Below are the ionisation energy, electron affinity and minimum direct gap of 10 films that contain sulfur, as calculated using PBE+D4 in CP2K 2026.2. Structural relaxation was carried out separately, with PBEsol, prior to these calculations.

```json
[
  {"crystal": "BaCa2S3(11-20)", "crystal structure": "P-3m1", "film": "4.1 Å", "ionisation energy (eV)": 4.700, "electron affinity (eV)": 1.8, "minimum direct gap (eV)": 2.9},
  {"crystal": "Na2S(001)", "crystal structure": "Pnma", "film": "16.6 Å", "ionisation energy (eV)": 3.905, "electron affinity (eV)": 2.0, "minimum direct gap (eV)": 1.9},
  {"crystal": "Zn3SeS2(100)", "crystal structure": "Imm2", "film": "3.9 Å", "ionisation energy (eV)": 5.978, "electron affinity (eV)": 3.2, "minimum direct gap (eV)": 2.8},
  {"crystal": "Mg3Te2S(11-20)", "crystal structure": "P3m1", "film": "4.4 Å", "ionisation energy (eV)": 5.923, "electron affinity (eV)": 3.3, "minimum direct gap (eV)": 2.7},
  {"crystal": "Zn2SeS(11-20)", "crystal structure": "P3m1", "film": "5.8 Å", "ionisation energy (eV)": 6.059, "electron affinity (eV)": 3.5, "minimum direct gap (eV)": 2.6},
  {"crystal": "CsAg3S2(100)", "crystal structure": "C2/m", "film": "21.9 Å", "ionisation energy (eV)": 3.961, "electron affinity (eV)": 3.5, "minimum direct gap (eV)": 0.5},
  {"crystal": "CdZnS2(11-20)", "crystal structure": "P3m1", "film": "7.9 Å", "ionisation energy (eV)": 6.147, "electron affinity (eV)": 3.9, "minimum direct gap (eV)": 2.2},
  {"crystal": "ZnS(10-10)", "crystal structure": "P6_3mc", "film": "10.9 Å", "ionisation energy (eV)": 5.079, "electron affinity (eV)": 4.1, "minimum direct gap (eV)": 1.0},
  {"crystal": "Zn2HgSeS2(100)", "crystal structure": "Imm2", "film": "7.9 Å", "ionisation energy (eV)": 5.737, "electron affinity (eV)": 4.2, "minimum direct gap (eV)": 1.6},
  {"crystal": "Au2S3(010)", "crystal structure": "Fdd2", "film": "10.6 Å", "ionisation energy (eV)": 5.193, "electron affinity (eV)": 4.9, "minimum direct gap (eV)": 0.4}
]
```

Au2S3(010) shows the largest electron affinity in the table, at 4.9 eV, whilst BaCa2S3(11-20) shows the smallest, at 1.8 eV. The data suggest that the electron affinity is generally smaller for crystals with a larger minimum direct gap. Mg3Te2S(11-20) and Na2S(001) are an exception: the minimum direct gap of Mg3Te2S(11-20) is larger (2.7 eV against 1.9 eV), but its electron affinity of 3.3 eV is larger than that of Na2S(001) (2.0 eV).